**Data brief: defect formation energy, maximum shift of a host atom and outward shift of the neighbours of chlorine vacancies**

This brief covers 7 chlorine vacancies. Their defect formation energy, maximum shift of a host atom and outward shift of the neighbours were calculated with MACE-MPA-0+D3(BJ), run in MACE.

<table>
<tr><th>crystal</th><th>crystal structure</th><th>defect</th><th>defect formation energy (eV)</th><th>max. shift of a host atom (Å)</th><th>mean outward shift of neighbours (Å)</th></tr>
<tr><td>ScCl3</td><td>R-3</td><td>Cl vacancy, +1.5% biaxial strain in the (0001) plane, cell of 31 atoms</td><td>3.326</td><td>0.463</td><td>0.41</td></tr>
<tr><td>LiCl</td><td>Immm</td><td>Cl vacancy, −2% biaxial strain in the (110) plane, cell of 31 atoms</td><td>−0.925</td><td>0.199</td><td>0.19</td></tr>
<tr><td>Li6ZnCl8</td><td>Fm-3m</td><td>Cl vacancy (6-fold site), cell of 29 atoms</td><td>3.574</td><td>0.187</td><td>0.17</td></tr>
<tr><td>MgCl2</td><td>CdI2 type</td><td>Cl vacancy, +1% biaxial strain in the (0001) plane, cell of 26 atoms</td><td>0.421</td><td>0.203</td><td>0.20</td></tr>
<tr><td>Sc2BiClO4</td><td>P4/mmm</td><td>Cl vacancy, cell of 31 atoms</td><td>4.123</td><td>0.054</td><td>−0.03</td></tr>
<tr><td>HfTiCl8</td><td>P2</td><td>Cl vacancy (site 3 of 4), cell of 29 atoms</td><td>2.159</td><td>0.640</td><td>0.48</td></tr>
<tr><td>AlCl3</td><td>C2/m</td><td>Cl vacancy (site 1 of 2), −1.5% biaxial strain in the (001) plane, cell of 31 atoms</td><td>0.277</td><td>0.291</td><td>0.29</td></tr>
</table>

There are no exceptions: the ranking by outward shift of the neighbours matches the ranking by maximum shift of a host atom entry for entry. Of all the entries, the Cl vacancy in HfTiCl8 has the largest outward shift of the neighbours, at 0.48 Å. The smallest outward shift of the neighbours, −0.03 Å, is found for the Cl vacancy in Sc2BiClO4.

The defects are neutral, and their energies are for atoms exchanged with the pure elements.